Results for crystals of space group R-3m: transverse speed of sound and elastic constant C13

The table below lists the transverse speed of sound and elastic constant C13 of 11 crystals of space group R-3m. All values were calculated with PBE in VASP.

```json
[
  {"crystal": "SiGe", "transverse speed of sound (km/s)": 3.8, "C13 (GPa)": 29},
  {"crystal": "SiSn", "transverse speed of sound (km/s)": 2.9, "C13 (GPa)": 23},
  {"crystal": "MnS", "transverse speed of sound (km/s)": 3.1, "C13 (GPa)": 52},
  {"crystal": "Na2Sn2O3", "transverse speed of sound (km/s)": 2.3, "C13 (GPa)": 10},
  {"crystal": "NaAgCl2", "transverse speed of sound (km/s)": 1.4, "C13 (GPa)": 24},
  {"crystal": "AlP", "transverse speed of sound (km/s)": 4.4, "C13 (GPa)": 33},
  {"crystal": "LiBiTe2", "transverse speed of sound (km/s)": 1.6, "C13 (GPa)": 18},
  {"crystal": "GaP", "transverse speed of sound (km/s)": 3.5, "C13 (GPa)": 25},
  {"crystal": "LiPO2", "transverse speed of sound (km/s)": 4.3, "C13 (GPa)": 48},
  {"crystal": "NaAlO2", "transverse speed of sound (km/s)": 5.1, "C13 (GPa)": 39},
  {"crystal": "InP", "transverse speed of sound (km/s)": 2.6, "C13 (GPa)": 22}
]
```

The transverse speed of sound is highest for NaAlO2 (5.1 km/s). It is lowest for NaAgCl2 (1.4 km/s). The elastic constant C13 and the transverse speed of sound mostly rise together in this table. One exception is MnS. Its elastic constant C13 of 52 GPa exceeds the 33 GPa of AlP, but its transverse speed of sound (3.1 km/s) is lower than that of AlP (4.4 km/s). The series AlP 4.4 km/s, GaP 3.5 km/s, InP 2.6 km/s replaces one element by its heavier homologues. Each replacement lowers the transverse speed of sound.